### Calculated ionisation energy, minimum direct gap and electron affinity of films that contain cadmium

The table lists the ionisation energy, minimum direct gap and electron affinity of 6 films that contain cadmium, calculated with HSE06+D3(BJ) in VASP. All crystal structures had been relaxed with PBE before these calculations.

| crystal | crystal structure | film | ionisation energy (eV) | minimum direct gap (eV) | electron affinity (eV) |
|---|---|---|---|---|---|
| CdHgSeS(11-20) | P3m1 | 8.6 Å | 6.40 | 2.01 | 4.393 |
| CdSe(10-10) | wurtzite | 11.4 Å | 6.26 | 2.00 | 4.257 |
| Zn2CdSe2S(010) | Cm | 8.1 Å | 6.45 | 2.79 | 3.662 |
| ZnCdTe2(11-20) | R3m | 9.0 Å | 5.81 | 2.29 | 3.513 |
| Cd2SeS(11-20) | P3m1 | 4.3 Å | 6.63 | 3.17 | 3.460 |
| ZnCd2S3(11-20) | P3m1 | 4.1 Å | 6.71 | 3.31 | 3.404 |

The minimum direct gap was largest for ZnCd2S3(11-20) (3.31 eV) and smallest for CdSe(10-10) (2.00 eV). When the crystals were compared pairwise, the one with the larger electron affinity usually had the smaller minimum direct gap. An exception was CdHgSeS(11-20), whose electron affinity of 4.393 eV exceeded the 4.257 eV of CdSe(10-10), while its minimum direct gap of 2.01 eV was larger than the 2.00 eV of CdSe(10-10).